I used LAMMPS with EAM to calculate the Young's modulus and density of the 11 crystals that contain gold in this table. I did not calculate the mean atomic mass. It is fixed by the formula of each crystal.

| crystal | structure | Young's modulus (GPa) | density (g/cm³) | mean atomic mass (u) |
|---|---|---|---|---|
| MgAuPd6 | P4/mmm | 96.53 | 11.384 | 107 |
| Cu9Au2Pt | P-3m1 | 86.72 | 12.727 | 97 |
| Ni2Au | I4/mmm | 85.84 | 13.361 | 105 |
| Ni2Au | Immm | 93.00 | 13.399 | 105 |
| CuAuPd | P2/c | 103.96 | 13.798 | 122 |
| CoAu | P4/mmm | 133.94 | 15.147 | 128 |
| AuPd3Pt | Pmmn | 131.73 | 15.591 | 142 |
| AgAu3Pd2 | C2/m | 100.68 | 15.650 | 152 |
| Ag2Au3Pt5 | P1 | 121.04 | 18.924 | 178 |
| AuPd2Pt12 | C2/m | 159.01 | 20.159 | 183 |
| Au2PdPt12 | C2/m | 139.46 | 20.565 | 189 |

On the whole, the mean atomic mass is higher where the Young's modulus is higher. I note CoAu against AgAu3Pd2 as an exception: the Young's modulus is 133.94 GPa vs. 100.68 GPa, so the Young's modulus of CoAu is higher, while its mean atomic mass, 128 u, is lower than the 152 u I get for AgAu3Pd2.

Of all entries, AuPd2Pt12 comes out with the highest Young's modulus (159.01 GPa). The lowest Young's modulus is that of Ni2Au (I4/mmm), at 85.84 GPa. Taking only the 5 crystals that contain platinum, I get a mean Young's modulus of 127.59 GPa, against 102.33 GPa for all other entries.